Listed: mean nearest-neighbour distance, density of states near the Fermi level and density of 14 crystals of space group C2/m that contain carbon. All values were calculated with r2SCAN in VASP 6.6.1.

| crystal | mean nearest-neighbour distance (Å) | DOS within 0.2 eV of the Fermi level (states/eV per atom) | density (g/cm³) |
|---|---|---|---|
| WCO | 1.90 | 0.347 | 12.377 |
| CeCO | 1.99 | 1.504 | 6.269 |
| Hf2V2CN3 | 2.08 | 0.494 | 10.235 |
| TiTa2W2C5 | 2.15 | 0.316 | 13.027 |
| Ta3W2C5 | 2.17 | 0.342 | 14.801 |
| Ta6CN2 | 2.18 | 0.402 | 15.338 |
| ZrNbW2C4 | 2.18 | 0.246 | 11.122 |
| Hf2TiMoC4 | 2.22 | 0.334 | 10.114 |
| TaNb4C5 | 2.22 | 0.335 | 9.056 |
| Ta3Nb2C5 | 2.23 | 0.332 | 11.702 |
| Ta3NbC4 | 2.23 | 0.326 | 12.700 |
| Zr5CN4 | 2.28 | 0.293 | 7.087 |
| Zr2CN | 2.31 | 0.243 | 6.878 |
| Zr2Hf3C5 | 2.32 | 0.124 | 10.179 |

Of all entries, the mean nearest-neighbour distance is largest for Zr2Hf3C5, at 2.32 Å, and smallest for WCO, at 1.90 Å. Where the density of states near the Fermi level is higher, the mean nearest-neighbour distance is mostly smaller.

Against the tendency, the mean nearest-neighbour distance of TaNb4C5 is larger than that of TiTa2W2C5 (2.22 Å against 2.15 Å), although TaNb4C5 has the higher density of states near the Fermi level (0.335 states/eV per atom against 0.316 states/eV per atom). Ta3Nb2C5 and ZrNbW2C4 likewise depart from the tendency. The density of states near the Fermi level of Ta3Nb2C5 is higher (0.332 states/eV per atom against 0.246 states/eV per atom), but its mean nearest-neighbour distance, at 2.23 Å, is larger than the 2.18 Å of ZrNbW2C4.